The following table contains the densities of states near the Fermi level of 14 crystals that contain sulfur. None of the values are measured. They were obtained from calculations with LDA in VASP 6.6.1. Structural relaxation was done separately, with PBE+D3(BJ), before the properties were calculated. The mean atomic mass is derived from the composition given by the formula, not from any calculation.

```
crystal,structure,DOS within 0.2 eV of the Fermi level (states/eV per atom),mean atomic mass (u)
VS2,P6_3/mmc,0.93,38
NbS2,R3m,0.86,52
TaReSe2S2,P-6m2,0.74,98
NbWTe2S2,P-6m2,0.66,99
ReWS4,P-6m2,0.58,83
PtTeS,P-6m2,0.57,118
ZrWTe2S2,P-6m2,0.55,99
VS2,Imma,0.54,38
VMoS4,P-6m2,0.51,46
ReWTeS3,P3m1,0.49,99
NbMoS4,P-6m2,0.43,53
TaMoS4,P-6m2,0.40,68
TiPtSe2S2,P3m1,0.37,78
SnTeS,P3m1,0.35,93
```

The mean atomic mass does not follow the density of states near the Fermi level in any evident way here. Whether all of these crystals can be prepared is not something calculations of this kind can show. Some of them have so far been described only in theory.